### Point defects in crystals that contain oxygen: calculated maximum atomic spin moment and gap between filled and empty levels

The table below summarises the maximum atomic spin moment and gap between filled and empty levels of 11 point defects in crystals that contain oxygen. All values were obtained from HSE06 calculations performed in VASP 6.6.1.

| crystal | crystal structure | defect | max. spin moment of an atom (μB) | gap between filled and empty levels (eV) |
|---|---|---|---|---|
| Y2Si2O7 | C2/m | Fe-doped, cell of 33 atoms | 3.4 | 2.090 |
| SrRuTeO6 | P312 | F-doped, cell of 27 atoms | 1.5 | 1.415 |
| In2O3 | R-3c | 25% Cu | 1.0 | 2.198 |
| ZrO2 | Pca2_1 | Ca-doped, cell of 24 atoms | 0.5 | 1.731 |
| MgMoO4 | C2/m | Ta-doped, cell of 24 atoms | 0.4 | 1.410 |
| AlCuO2 | P6_3/mmc | Pt-doped, cell of 32 atoms | 0.4 | 0.328 |
| Mg2V2O7 | C2/m | P-doped, cell of 33 atoms | 0.4 | 1.605 |
| LuVO4 | I4_1/amd | 12.5% P | 0.4 | 1.532 |
| LaCO | C2/m | P-doped, cell of 24 atoms | 0.2 | 1.037 |
| TaInO4 | P2/c | Zn-doped, cell of 24 atoms | 0.2 | 0.000 |
| InAgO2 | R-3m | Hg-doped, cell of 28 atoms | 0.1 | 0.000 |

In broad terms, the maximum atomic spin moment tends to be larger where the gap between filled and empty levels is larger. Comparing Ca-doped ZrO2 with F-doped SrRuTeO6 illustrates a departure from the trend. With a gap between filled and empty levels of 1.731 eV against 1.415 eV, Ca-doped ZrO2 might be expected to follow the pattern, yet its maximum atomic spin moment of 0.5 μB is smaller than the 1.5 μB found for F-doped SrRuTeO6.